### Computed values: effective hole mass and band gap of crystals that contain arsenic

Below are the effective hole mass and band gap of 6 crystals that contain arsenic. We calculated them with TASK, using VASP 6.6.1. The geometries come from an earlier relaxation with PBEsol. One column is different: the mean atomic mass is taken from the formula, not from the calculations.

\begin{tabular}{lrrrr}
\hline
crystal & structure & hole mass (mₑ) & mean atomic mass (u) & band gap (eV) \\
\hline
AlGa3In2Sb3As3 & P1 & 0.115 & 87.99 & 0.62 \\
Sr3As2 & Immm & 0.810 & 82.54 & 1.54 \\
Sr3As2 & P-3m1 & 0.490 & 82.54 & 1.50 \\
Al2Ga3InSb3As3 & P1 & 0.159 & 80.67 & 0.76 \\
Al3In2As4P & Imm2 & 0.266 & 64.12 & 2.28 \\
B3AsP2 & Pmm2 & 0.225 & 28.22 & 1.36 \\
\hline
\end{tabular}

Crystals with a larger band gap tend to have a larger effective hole mass as well. The rule is not strict. Al3In2As4P is an exception. Its band gap is larger than that of Sr3As2 (Immm) (2.28 eV against 1.54 eV). Yet its effective hole mass is smaller: 0.266 mₑ against 0.810 mₑ. Of all the crystals here, Sr3As2 (Immm) has the largest effective hole mass: 0.810 mₑ. At the other end sits AlGa3In2Sb3As3, with 0.115 mₑ. Take the averages. The 3 crystals that contain indium come to 0.180 mₑ in effective hole mass, and the rest to 0.508 mₑ.